Computed mean nearest-neighbour distance, minimum direct gap and formation energy of crystals that contain oxygen

Calculations with VASP at the LAK level supply the mean nearest-neighbour distance, minimum direct gap and formation energy of the 8 crystals that contain oxygen assembled in the table.

```
crystal     structure  mean nearest-neighbour distance (Å)  minimum direct gap (eV)  formation energy (eV/atom)
SiCO4           F-43m                               1.4033                     5.64                       -1.80
Ti2SnPb3O9         Pm                               2.0396                     2.67                       -2.36
TiGeO4          F-43m                               1.7653                     4.85                       -2.49
Sc2TeO2        I4/mmm                               2.3604                     2.06                       -2.95
SrTi2PbO6      P4/mmm                               2.1363                     2.53                       -3.08
Ba2TaAlO6      P4/mmm                               2.1492                     1.90                       -3.28
ZrHf2SiO8       I-4m2                               1.8447                     4.78                       -3.52
KLaHf2O6        I-42m                               2.1937                     4.73                       -3.67
```

In most of these crystals a larger minimum direct gap is matched by a smaller mean nearest-neighbour distance, although this holds as a tendency rather than a rule. A counterexample is provided by KLaHf2O6, whose minimum direct gap is larger than that of SrTi2PbO6 (4.73 eV against 2.53 eV) while its mean nearest-neighbour distance is larger (2.1937 Å against 2.1363 Å).